Table of maximum instantaneous d-shell moment and quasiparticle mass enhancement for crystals with the Heusler structure

The values of maximum instantaneous d-shell moment and quasiparticle mass enhancement in this table are calculated, not measured. They come from PBEsol+DMFT runs in w2dynamics 1.1.5 on the bands of Quantum ESPRESSO 7.5 for 7 crystals with the Heusler structure. The crystal structures had been relaxed with PBEsol before these calculations. The DMFT results are for the paramagnetic state at 600 K. Unlike the other columns, the mean atomic mass follows directly from the formula.

```
crystal  mean atomic mass (u)  max. instantaneous moment of a d shell (μB)  mass enhancement
VGaCo2                  59.63                                          1.8              1.97
Co2ReSi                 83.04                                          1.4              1.43
HfAlPd2                104.58                                          0.8              1.01
MgCo2Si                 42.56                                          1.3              1.41
LiCo2Si                 38.22                                          1.3              1.37
AlFe2Sn                 64.35                                          1.7              1.52
TiCo2Sn                 71.11                                          1.6              1.98
```

In this table, the maximum instantaneous d-shell moment tends to be larger where the quasiparticle mass enhancement is larger. TiCo2Sn has a larger quasiparticle mass enhancement than VGaCo2, at 1.98 against 1.97. Yet its maximum instantaneous d-shell moment is smaller, at 1.6 μB against 1.8 μB. The quasiparticle mass enhancement is largest for TiCo2Sn, with 1.98. It is smallest for HfAlPd2, with 1.01.